# Tabulated density of states near the Fermi level, distance to the site's neighbours and change in volume per atom for point defects in crystals that contain germanium

The following table gives the calculated density of states near the Fermi level, distance to the site's neighbours and change in volume per atom of 11 point defects in crystals that contain germanium. The calculations were carried out with r2SCAN in the unnamed plane-wave code.

```
crystal      crystal structure                      defect  DOS within 0.4 eV of the Fermi level (states/eV per atom)  mean distance to neighbours (Å)  change in volume (%)
SiGe2Sn                 Pmn2_1  Ga-doped, cell of 32 atoms                                                       0.09                             2.47                -1.516
LaCu2Ge2                I4/mmm                      10% Si                                                       0.26                             2.40                -0.621
HfTiSi2Ge2                F222                    12.5% Sc                                                       0.33                             2.79                 0.153
Si4GeSnC4                   Cm  Al-doped, cell of 30 atoms                                                       0.05                             2.02                 0.974
Ti4Si3Ge                  Fmmm                    8.33% As                                                       0.56                             2.85                 1.881
Si3Ge2Sn2C3                R3m                      25% In                                                       0.10                             2.56                 1.956
Fe6Ge2B                  P-62m  Sb-doped, cell of 27 atoms                                                       0.46                             2.58                 2.530
Mo3Si5Ge                  Fmm2  Sb-doped, cell of 27 atoms                                                       0.16                             2.71                 2.784
Ni7PdSi4Ge4                 Pm                      25% In                                                       0.28                             2.64                 3.031
TiVSiGe                   Pmm2                      25% In                                                       0.68                             2.83                 4.175
Ni3PdSi2Ge2                 Pm                      25% Bi                                                       0.33                             2.78                 6.493
```

As a rule, though not without exceptions, the crystals with the larger distances to the site's neighbours are also those with the higher densities of states near the Fermi level. An exception is provided by Si3Ge2Sn2C3 with 25% In and LaCu2Ge2 with 10% Si. The distance to the site's neighbours is larger for Si3Ge2Sn2C3 with 25% In, at 2.56 Å compared with 2.40 Å, yet the density of states near the Fermi level of Si3Ge2Sn2C3 with 25% In is lower, at 0.10 states/eV per atom compared with 0.26 states/eV per atom. For Si3Ge2Sn2C3 with 25% In and Sb-doped Fe6Ge2B the distance to the site's neighbours is practically the same, 2.56 Å against 2.58 Å. The density of states near the Fermi level, however, is 0.10 states/eV per atom in the one case and 0.46 states/eV per atom in the other.